Exercise: comparing density and mean nearest-neighbour distance across crystals that contain tungsten

For this exercise, 14 crystals that contain tungsten were calculated with r2SCAN+D3(BJ) in the unnamed code, and the table gives their density and mean nearest-neighbour distance. The mean atomic mass in the table is simply derived from the formula of each crystal.

```
crystal,mean atomic mass (u),density (g/cm³),mean nearest-neighbour distance (Å)
ZrW2O8 (P-3m1),53.35,5.5,1.79
WSnO5 (I4mm),54.65,4.9,1.85
Zr2HfWO8 (P-4m2),56.06,8.7,2.07
ReW3S8 (Pmm2),82.85,7.7,2.39
TaWMoS6 (Cm),72.57,6.6,2.41
NbW3S8 (Pmm2),75.08,6.8,2.41
VW3Se2S6 (P3m1),79.40,7.1,2.41
NbWSeS3 (Cm),75.32,6.4,2.44
WMoSe2S2 (Cm),83.64,7.3,2.44
Hf2WMoSe3S5 (Pm),86.17,6.8,2.48
VW3Te4S4 (Pm),103.43,7.8,2.50
WSi2 (I4/mmm),80.00,10.0,2.58
WTeSe (P6_3mc),130.14,9.5,2.60
WSiGe (Cmme),94.85,11.2,2.60
```

On the whole, a higher mean atomic mass goes with a larger mean nearest-neighbour distance in this table. A case that runs against it is ReW3S8, whose mean atomic mass of 82.85 u exceeds the 75.32 u of NbWSeS3, while its mean nearest-neighbour distance of 2.39 Å is smaller than the value for NbWSeS3, 2.44 Å. These results do not settle whether each crystal can be made, and a few of them exist only on paper.